Below, 6 crystals of two elements are listed together with their effective hole mass and band gap, which were obtained from PW91 calculations in FLEUR. Before the values were calculated, the structures were relaxed with r2SCAN. The mean atomic mass is included for reference and follows from the formula rather than from the calculations.

```
crystal     structure  hole mass (mₑ)  band gap (eV)  mean atomic mass (u)
PbS         rock salt           0.136           0.43                119.63
CdS          wurtzite           0.336           1.13                 72.23
AlSb      zinc blende           0.173           1.25                 74.37
ZnS          wurtzite           0.438           2.18                 48.72
BaS         rock salt           0.597           2.24                 84.70
Li2Te    antifluorite           0.471           2.51                 47.16
```

A tendency is seen for the effective hole mass to rise with the band gap: a larger band gap mostly goes with a larger effective hole mass. One exception is given by AlSb, whose band gap (1.25 eV) is larger than that of CdS (1.13 eV) while its effective hole mass (0.173 mₑ) is smaller than that of CdS (0.336 mₑ). For BaS an effective hole mass of 0.597 mₑ was obtained, the largest in the set, and for PbS one of 0.136 mₑ, the smallest.